For 6 crystals that contain lithium, the density of states near the Fermi level and Fermi velocity were calculated with PBE+D3(BJ) in GPAW and are given in the table. Structures relaxed beforehand with PBEsol were used.

| crystal | structure | DOS within 0.2 eV of the Fermi level (states/eV per atom) | mean Fermi velocity (×10⁵ m/s) |
|---|---|---|---|
| LiCd | CsCl type | 0.31 | 11.2 |
| LiZn | CsCl type | 0.30 | 10.8 |
| LiIn | CsCl type | 0.29 | 12.4 |
| LiAl | P4/mmm | 0.26 | 10.9 |
| LiHg2Bi | Heusler | 0.25 | 6.6 |
| LiAg2Bi | Heusler | 0.17 | 7.9 |

Crystals with a higher density of states near the Fermi level tend to have a higher Fermi velocity as well. This does not hold for LiCd and LiIn. The density of states near the Fermi level of LiCd is higher, 0.31 states/eV per atom against 0.29 states/eV per atom, while its Fermi velocity is lower, 11.2 ×10⁵ m/s against 12.4 ×10⁵ m/s. The density of states near the Fermi level ranges from 0.17 states/eV per atom for LiAg2Bi to 0.31 states/eV per atom for LiCd.